Maximum atomic spin moment and degree of spin polarisation near the Fermi level of crystals of two elements

For 10 crystals of two elements, maximum atomic spin moment and degree of spin polarisation near the Fermi level were calculated with revPBE using GPAW. The results are tabulated below. The crystal structures were relaxed beforehand with PBE.

| crystal | max. spin moment of an atom (μB) | degree of spin polarisation (%) |
|---|---|---|
| FeO (rock salt) | 3.5 | 98.97 |
| Co2Cu (P4/mmm) | 1.8 | 79.61 |
| Fe3Pd (Cu3Au type) | 2.7 | 74.08 |
| Fe3Pt (Cu3Au type) | 2.7 | 62.95 |
| CoF3 (R-3c) | 1.9 | 53.71 |
| Co2B (I4/mcm) | 1.1 | 49.23 |
| FeNi (P4/mmm) | 2.7 | 45.61 |
| Fe2Ni (I4/mmm) | 2.6 | 39.99 |
| MnB (Pnma) | 1.9 | 28.85 |
| MnS (rock salt) | 4.1 | 0.47 |

The degree of spin polarisation near the Fermi level and the maximum atomic spin moment show no clear relation in this table. The degree of spin polarisation near the Fermi level ranges from 0.47 % for MnS to 98.97 % for FeO.